Computed bulk modulus and minimum optical phonon frequency of crystals of space group Cmmm that contain tungsten

Tabulated are calculated bulk modulus and minimum optical phonon frequency (PBEsol, VASP 6.6.1) for 16 crystals of space group Cmmm that contain tungsten.

| crystal | bulk modulus (GPa) | min. optical phonon at Γ (cm⁻¹) |
|---|---|---|
| TaW3 | 298 | 96.4 |
| TaW | 263 | 139.8 |
| WMoSi4 | 227 | 175.8 |
| NbAl6W | 144 | 75.1 |
| NbW3 | 287 | 95.8 |
| HfTiW2O8 | 263 | -200.0 |
| Nb2WMo | 242 | 94.2 |
| NbWMo2 | 265 | 97.9 |
| W2MoO9 | 180 | -392.2 |
| HfWO4 | 254 | -139.8 |
| Co2WMo | 296 | 69.3 |
| NbWSi4 | 208 | 164.6 |
| RuWO4 | 281 | 131.2 |
| NbW | 254 | 168.5 |
| NbW2MoSi8 | 216 | 111.6 |
| WMo | 304 | 143.5 |

No clear trend links the bulk modulus to the minimum optical phonon frequency for these crystals.

In the phonon table, a negative frequency stands for an imaginary one, which shows that the structure is not stable in this form.